## Computed formation energy, maximum atomic spin moment and volume per atom for crystals of space group Pnma that contain tellurium

We calculated the formation energy, maximum atomic spin moment and volume per atom of 7 crystals of space group Pnma that contain tellurium with PBE+U in VASP. The table collects the results. The column of mean atomic mass comes from the formula, not from the calculations.

| crystal | formation energy (eV/atom) | mean atomic mass (u) | max. spin moment of an atom (μB) | volume per atom (Å³) |
|---|---|---|---|---|
| NiTeO3 | −1.39 | 46.9 | 1.78 | 11.96 |
| CoTeO3 | −1.41 | 46.9 | 2.73 | 12.35 |
| MnTeO3 | −1.74 | 46.1 | 4.62 | 13.47 |
| EuAg2Te2 | −0.86 | 124.6 | 6.75 | 29.00 |
| GdTeF | −2.86 | 101.3 | 6.87 | 26.41 |
| LiEuGdTe3 | −1.62 | 116.5 | 6.89 | 31.45 |
| BaGd2Te4 | −1.79 | 137.5 | 6.89 | 36.88 |

In general, the volume per atom is larger for crystals whose maximum atomic spin moment is larger. Compared with EuAg2Te2, GdTeF has the larger maximum atomic spin moment (6.87 μB against 6.75 μB), yet its volume per atom is smaller, at 26.41 Å³ against 29.00 Å³. Crystals that contain oxygen (3 in the table) average 12.59 Å³ in volume per atom, the others 30.94 Å³.